For 7 crystals of space group I4mm that contain platinum, the lattice parameter c and density of states near the Fermi level were determined by calculation. The method was r2SCAN and the code was VASP 6.6.1. Values of the mean atomic mass are derived from the formula rather than from the calculations.

| crystal | mean atomic mass (u) | c (Å) | DOS within 0.2 eV of the Fermi level (states/eV per atom) |
|---|---|---|---|
| SrPtSn3 | 127.77 | 11.196 | 0.313 |
| SrPtGe3 | 100.12 | 10.109 | 0.319 |
| CoNiPt | 104.24 | 10.662 | 0.795 |
| CoCuPt | 105.85 | 10.589 | 0.550 |
| BaPtSi3 | 83.33 | 10.085 | 0.328 |
| SrPtSi3 | 73.39 | 9.905 | 0.284 |
| SrPt2BiP | 143.55 | 10.832 | 0.485 |

- In broad terms, the mean atomic mass tends to be higher where the lattice parameter c is larger.
- One exception is SrPtSn3 relative to SrPt2BiP. The lattice parameter c is 11.196 Å for SrPtSn3 and 10.832 Å for SrPt2BiP, but the mean atomic mass of SrPtSn3, 127.77 u, is lower than the 143.55 u of SrPt2BiP.
- For SrPtSi3 9.905 Å, SrPtGe3 10.109 Å, SrPtSn3 11.196 Å, where one element moves down its group while the rest of the composition is unchanged, each step raises the lattice parameter c.